For 16 films that contain vanadium, I calculated the work function, surface energy and density of states near the Fermi level with PBE in Quantum ESPRESSO. The results are in the table below.

| crystal | crystal structure | film | work function (eV) | surface energy (J/m²) | DOS within 0.2 eV of the Fermi level (states/eV per atom) |
|---|---|---|---|---|---|
| Zr2Ti2VN5(010) | Immm | 4.4 Å | 2.7 | 1.22 | 0.58 |
| Zr3VRu3Si2(10-10) | P-62m | 11.5 Å | 3.5 | 2.55 | 0.88 |
| Ta2NbV2C5(010) | Immm | 4.4 Å | 3.5 | 1.52 | 0.46 |
| NbVN2(11-20) | P3m1 | 4.7 Å | 3.6 | 1.26 | 0.51 |
| TaVC(11-20) | P3m1 | 6.1 Å | 3.6 | 3.40 | 1.02 |
| TaNbVC3(010) | Imm2 | 8.8 Å | 3.8 | 1.35 | 0.46 |
| V2AlC(10-10) | P6_3/mmc | 12.6 Å | 3.9 | 3.06 | 0.75 |
| VC(001) | rock salt | 4.2 Å | 3.9 | 1.39 | 0.50 |
| TiVGe2(100) | Immm | 5.3 Å | 4.2 | 1.69 | 1.09 |
| VAl(110) | P4/mmm | 11.3 Å | 4.3 | 1.82 | 0.70 |
| TiVSi3Ge(100) | C2 | 8.3 Å | 4.3 | 1.72 | 0.63 |
| TaVH(010) | Fdd2 | 4.5 Å | 4.4 | 1.77 | 0.79 |
| VReSi4(100) | C2/m | 11.6 Å | 4.5 | 2.34 | 0.56 |
| VP(11-20) | NiAs type | 11.0 Å | 4.5 | 1.93 | 0.90 |
| VNi2(010) | Immm | 8.9 Å | 4.5 | 2.86 | 1.33 |
| VO2(001) | C2/m | 12.3 Å | 4.7 | 0.36 | 0.45 |

In the table, TaVC(11-20) has the highest surface energy and VO2(001) the lowest surface energy, with values of 3.40 J/m² and 0.36 J/m² respectively. Crystals with a higher surface energy tend, on the whole, to have a higher density of states near the Fermi level as well. For V2AlC(10-10) and TiVGe2(100) the tendency is reversed. The surface energy is 3.06 J/m² for V2AlC(10-10) and 1.69 J/m² for TiVGe2(100), while the density of states near the Fermi level is 0.75 states/eV per atom and 1.09 states/eV per atom, so that the density of states near the Fermi level of V2AlC(10-10) is lower despite its higher surface energy. Another exception is Ta2NbV2C5(010), whose surface energy of 1.52 J/m² is higher than that of Zr2Ti2VN5(010) (1.22 J/m²), while its density of states near the Fermi level (0.46 states/eV per atom) is nonetheless lower than the value for Zr2Ti2VN5(010) (0.58 states/eV per atom). For TiVGe2(100) and TiVSi3Ge(100), the surface energy hardly differs (1.69 J/m² against 1.72 J/m²), while the density of states near the Fermi level differs clearly (1.09 states/eV per atom against 0.63 states/eV per atom).